### Calculated band gap and minimum optical phonon frequency for crystals of space group P-6

For 15 crystals of space group P-6, band gap and minimum optical phonon frequency were computed using PBEsol in VASP, and the results are collected below. No calculation lies behind the mean atomic mass. It is fixed by the composition in the formula.

| crystal | band gap (eV) | min. optical phonon at Γ (cm⁻¹) | mean atomic mass (u) |
|---|---|---|---|
| YScH6O6 | 4.030 | -134.90 | 16.9 |
| LuYH6O6 | 3.707 | -136.29 | 26.1 |
| LaYH6O6 | 3.703 | -195.92 | 23.6 |
| La2Br3F3 | 3.616 | 54.03 | 71.8 |
| YInH6O6 | 2.950 | 118.03 | 21.8 |
| Zr3Si3N8 | 2.049 | -158.27 | 33.6 |
| Y3CuTeSeS3 | 1.601 | 10.15 | 70.3 |
| Si3Sn3N8 | 1.411 | -125.80 | 39.5 |
| Ta2WN3 | 0.000 | 137.57 | 98.0 |
| Ta2VN3 | 0.000 | 150.90 | 75.8 |
| Ca3Ag3Bi2P | 0.000 | 50.82 | 99.2 |
| Ca3Ag3SbP2 | 0.000 | 66.24 | 69.7 |
| Ta2MoN3 | 0.000 | 141.65 | 83.3 |
| Ca3Ag3AsP2 | 0.000 | 74.52 | 64.5 |
| Ca3Ag3BiP2 | 0.000 | 62.58 | 79.4 |

Between LaYH6O6 (-195.92 cm⁻¹) and Ta2VN3 (150.90 cm⁻¹) lies the whole spread of minimum optical phonon frequency in this table. Broadly, where the minimum optical phonon frequency is higher, the band gap is smaller. Compare YInH6O6 with Ca3Ag3Bi2P. The minimum optical phonon frequency of YInH6O6 is 118.03 cm⁻¹, that of Ca3Ag3Bi2P 50.82 cm⁻¹, and yet the band gap of YInH6O6 (2.950 eV) is larger than that of Ca3Ag3Bi2P (0.000 eV). Going down the group, with one element exchanged at each step, the minimum optical phonon frequency falls every time: Ca3Ag3AsP2 74.52 cm⁻¹, Ca3Ag3SbP2 66.24 cm⁻¹, Ca3Ag3BiP2 62.58 cm⁻¹. Averaged over the 3 crystals that contain tantalum, the minimum optical phonon frequency is 143.37 cm⁻¹, against -26.23 cm⁻¹ for the rest. Negative values in the phonon frequencies below are imaginary frequencies written with a minus sign. Where one appears, the structure is not stable as given.